# Change in volume per atom and distance to the site's neighbours of point defects in crystals that contain platinum

Below are the calculated change in volume per atom and distance to the site's neighbours of 12 point defects in crystals that contain platinum. The calculations used PET-MAD-S 1.6 as implemented in UPET 0.3.1.

```
crystal,crystal structure,defect,change in volume (%),mean distance to neighbours (Å)
Al4NiCuPt2,Amm2,"Pb-doped, cell of 32 atoms",4.5,2.9606
Y3Pt4,R-3,"Ag-doped, cell of 28 atoms",0.6,2.9193
Ag2Pt3,C2/m,8.33% Cd,0.4,2.8523
Au3Pt3Mo2,P4mm,8.33% Zn,-0.7,2.8220
PtIr3,Pmmn,25% Au,0.6,2.7634
PdPtTe2,Pmmm,12.5% Ag,1.3,2.7464
Al4Ni3Pt,Cmmm,"Ir-doped, cell of 32 atoms",-0.4,2.7195
CoPtSi2,Pmc2_1,25% Au,1.5,2.6684
PtSb2,Pa-3,"Ir-doped, cell of 24 atoms",-0.5,2.6593
PtIrSiGe,Pm,12.5% Al,0.3,2.6408
LaPt2SiGe,P4/nmm,12.5% Ir,-0.8,2.5271
CoPtO2,R-3m,"As-doped, cell of 28 atoms",2.1,1.8870
```

In change in volume per atom, the table spans from LaPt2SiGe with 12.5% Ir, at -0.8 %, up to Pb-doped Al4NiCuPt2, at 4.5 %. No clear connection between change in volume per atom and distance to the site's neighbours can be seen among these crystals.